Calculated with r2SCAN in the unnamed plane-wave code, the change in volume per atom and distance to the site's neighbours of 15 nickel-doped crystals are collected in the table below.

| crystal | crystal structure | defect | change in volume (%) | mean distance to neighbours (Å) |
|---|---|---|---|---|
| Li2ZrTeO6 | R3 | Ni-doped, cell of 40 atoms | 1.51 | 2.03 |
| LiNbO3 | R3c | Ni-doped, cell of 40 atoms | 0.29 | 2.08 |
| Li2O | Pnma | Ni-doped, cell of 48 atoms | 1.23 | 2.16 |
| CaSi2 | R-3m | Ni-doped, −1.2% biaxial strain in the (0001) plane, cell of 48 atoms | −0.35 | 2.24 |
| Si | Cmcm | Ni-doped, cell of 36 atoms | −0.99 | 2.27 |
| Ge | P4_32_12 | Ni-doped, cell of 48 atoms | −0.73 | 2.35 |
| GaCuHg2Se4 | I-4 | Ni-doped, cell of 40 atoms | −0.87 | 2.35 |
| FeSi | CsCl type | Ni-doped, cell of 32 atoms | 0.73 | 2.39 |
| CoS | NiAs type | Ni-doped, cell of 36 atoms | 0.39 | 2.40 |
| Co3IrSi4 | R3 | Ni-doped, cell of 32 atoms | −1.42 | 2.53 |
| TiAlCu2 | Heusler | Ni-doped, cell of 32 atoms | −0.45 | 2.56 |
| Rh | fcc | Ni-doped, cell of 27 atoms | −0.70 | 2.67 |
| Mo | bcc | Ni-doped, cell of 32 atoms | −0.88 | 2.73 |
| Sb | R-3m | Ni-doped, cell of 32 atoms | −3.29 | 2.78 |
| Ag | fcc | Ni-doped, cell of 27 atoms | −1.59 | 2.84 |

Of all entries, Ni-doped Li2ZrTeO6 reaches the largest change in volume per atom (1.51 %) and Ni-doped Sb the smallest (−3.29 %). Where the change in volume per atom is larger, the distance to the site's neighbours is usually smaller.

The tendency fails for Ni-doped TiAlCu2 and Ni-doped Si. Although Ni-doped TiAlCu2 has the larger change in volume per atom, −0.45 % against −0.99 %, its distance to the site's neighbours of 2.56 Å is larger than the 2.27 Å of Ni-doped Si. Another case runs against the trend. Ni-doped FeSi has a larger change in volume per atom than Ni-doped CaSi2, 0.73 % against −0.35 %, but its distance to the site's neighbours of 2.39 Å is larger than the 2.24 Å of Ni-doped CaSi2. Split by whether they contain lithium, the crystals differ in mean change in volume per atom: 1.01 % for those 3, −0.85 % for the others.